Data for crystals that contain magnesium: effective electron mass, effective hole mass and minimum direct gap

Values of effective electron mass, effective hole mass and minimum direct gap are given for 6 crystals that contain magnesium. They were obtained from TPSS calculations run in VASP 6.6.1. Crystal structures were relaxed beforehand with r2SCAN.

```
crystal           electron mass (mₑ)  hole mass (mₑ)  minimum direct gap (eV)
Mg4SiGeO8 (P3m1)                 0.4             3.7                     4.24
Mg2SiGeO6 (Cc)                   0.4             3.8                     4.04
MgSiP2O8 (Amm2)                  0.5             2.4                     3.94
Mg5SeS4 (Imm2)                   0.3             0.8                     3.18
LaMgAlO4 (I4mm)                  0.3             1.9                     2.90
MgZnCd2Se4 (Cm)                  0.1             0.3                     1.25
```

The table shows a broad positive relation between effective hole mass and minimum direct gap: a larger effective hole mass usually accompanies a larger minimum direct gap. The trend does not hold for Mg2SiGeO6 relative to Mg4SiGeO8: effective hole mass 3.8 mₑ against 3.7 mₑ, minimum direct gap 4.04 eV against 4.24 eV. The crystal with the larger effective hole mass thus has the smaller minimum direct gap.